### Crystals of space group P-6c2 that contain oxygen: volume per atom and lattice parameter c

This report covers 11 crystals of space group P-6c2 that contain oxygen. Their volume per atom and lattice parameter c were obtained from PBE+U calculations carried out with VASP 6.6.1. The mean atomic mass in the table is not a result of the calculations but follows directly from the formula. Calculations of this kind do not tell us whether all of these crystals can actually be made. Some of them exist only on paper.

```
crystal    volume per atom (Å³)  c (Å)  mean atomic mass (u)
KNiN3O9                   14.18   9.10                  20.3
NaMnP3O9                  13.47   9.97                  22.5
SrMnSi3O9                 12.91   9.78                  26.5
BaCrSi3O9                 13.51   9.79                  29.8
NaFeAs3O9                 15.29  10.31                  32.0
NaNiAs3O9                 14.93  10.24                  32.2
KVGe3O9                   15.12  10.05                  32.3
RbVGe3O9                  15.42  10.03                  35.6
SrMnGe3O9                 14.27  10.20                  36.0
RbMnAs3O9                 17.09  10.65                  36.4
CsVGe3O9                  15.84  10.03                  39.0
```

In the volume per atom column the two ends are RbMnAs3O9 and SrMnSi3O9: RbMnAs3O9 has the largest volume per atom with 17.09 Å³, and SrMnSi3O9 the smallest volume per atom with 12.91 Å³. Crystals with a higher mean atomic mass tend to have a larger volume per atom as well, though this is not a strict rule. The tendency does not hold for SrMnGe3O9 and NaFeAs3O9. The mean atomic mass of SrMnGe3O9 is higher, 36.0 u compared with 32.0 u, but its volume per atom, 14.27 Å³, is smaller than that of NaFeAs3O9, 15.29 Å³. Of the crystals in the table, 3 contain arsenic. Their mean volume per atom is 15.77 Å³, while the others have a mean of 14.34 Å³.